Here we collect 9 point defects in crystals that contain magnesium and their defect formation energy, gap between filled and empty levels and outward shift of the neighbours. Every value was calculated with PBE, using the unnamed plane-wave code.

```
crystal     crystal structure                                             defect  defect formation energy (eV)  gap between filled and empty levels (eV)  mean outward shift of neighbours (Å)
Mg2TiO4                spinel                       Mg vacancy, cell of 27 atoms                           8.6                                       0.0                                   0.1
Mg2ZnCdO4                  Cm                       Zn vacancy, cell of 31 atoms                           5.5                                       0.0                                   0.3
MgZn3Cd2O6                 C2         Zn vacancy (site 1 of 2), cell of 35 atoms                           5.4                                       0.0                                   0.4
MgZn4O5                   R3m          O vacancy (site 2 of 5), cell of 29 atoms                           5.2                                       0.6                                  -0.1
MgZn3O4                    Cm          O vacancy (site 4 of 8), cell of 31 atoms                           4.2                                       1.2                                  -0.1
MgZn5O6                  P3m1          O vacancy (site 1 of 6), cell of 35 atoms                           3.7                                       1.1                                  -0.2
MgGeO3                   C2/m          O vacancy (site 3 of 3), cell of 29 atoms                           3.4                                       2.4                                  -0.3
Mg2SiGeO6                  R3                Ge-on-Si antisite, cell of 40 atoms                           3.0                                       4.3                                   0.1
Mg3Zn5O8                   Cm  Mg-on-Zn antisite (site 1 of 4), cell of 32 atoms                          -2.4                                       1.7                                   0.0
```

On the whole, the defect formation energy and the gap between filled and empty levels move in opposite directions: a higher defect formation energy tends to come with a smaller gap between filled and empty levels. The O vacancy in MgZn3O4 and the O vacancy in MgZn5O6 do not follow this. The defect formation energy of the O vacancy in MgZn3O4 is higher (4.2 eV versus 3.7 eV), but its gap between filled and empty levels of 1.2 eV is larger than the 1.1 eV of the O vacancy in MgZn5O6. Looking at the 6 crystals that contain zinc, their gap between filled and empty levels averages 0.8 eV. The other crystals average 2.2 eV.

For the defect energies, atoms are exchanged with the pure elements, and the defects carry no charge.